So what we're looking at is elastic constant C44 and Debye temperature for 8 crystals of two elements, all calculated with PBE+D3(BJ) in VASP.

```
crystal             C44 (GPa)  elastic Debye temperature (K)
GaP (zinc blende)        67.6                          433.2
PdPb2 (I4/mmm)            9.0                          123.9
La3In (Cu3Au type)       26.6                          181.9
La3Pb (Cu3Au type)       32.1                          181.1
Sc2Te3 (R-3m)            17.9                          218.2
HgSe (zinc blende)       19.9                          137.3
SnS2 (Fd-3m)             36.3                          293.1
MgTe (zinc blende)       16.8                          181.9
```

The elastic constant C44 spans from 9.0 GPa for PdPb2 up to 67.6 GPa for GaP. Now compare Debye temperature with elastic constant C44: crystals with a higher Debye temperature mostly have a higher elastic constant C44 too. Not every crystal fits, though. Sc2Te3 has a Debye temperature of 218.2 K against 181.1 K for La3Pb, but its elastic constant C44, at 17.9 GPa, is lower than the 32.1 GPa of La3Pb. There is another exception in MgTe and HgSe. Of the two, MgTe has the higher Debye temperature, 181.9 K against 137.3 K, yet its elastic constant C44 is lower than that of HgSe: 16.8 GPa compared with 19.9 GPa.